I ran LDA calculations in VASP 6.6.1 for 8 crystals of space group Cm that contain sulfur, and the table gives the band gaps that came out of them. The crystal structures used here had already been relaxed with PBE+D3(BJ). The column for mean atomic mass needs no calculation. It follows from the formula of each crystal.

| crystal | band gap (eV) | mean atomic mass (u) |
|---|---|---|
| NbWS4 | 0.00 | 67.5 |
| Ta2Mo2Te3S5 | 0.00 | 91.4 |
| TaWSe2S2 | 0.00 | 97.8 |
| Ga2SeS | 0.91 | 62.6 |
| In2SeS | 0.32 | 85.2 |
| In6TeSe2S3 | 0.20 | 89.2 |
| Al2SeS | 1.14 | 41.2 |
| NbWSe3S | 0.00 | 91.0 |

The series Al2SeS 1.14 eV, Ga2SeS 0.91 eV, In2SeS 0.32 eV differs in a single element, taken from successive rows of one group, and the band gap shrinks from each member to the next. Crystals with a higher mean atomic mass mostly have a smaller band gap.

The tendency does not hold for In6TeSe2S3 and NbWS4. The mean atomic mass of In6TeSe2S3 is 89.2 u and that of NbWS4 is 67.5 u, but the band gap of In6TeSe2S3, 0.20 eV, is larger than the 0.00 eV of NbWS4. Averaged over the 3 crystals that contain tungsten, the band gap is 0.00 eV, compared with 0.51 eV for the remaining crystals.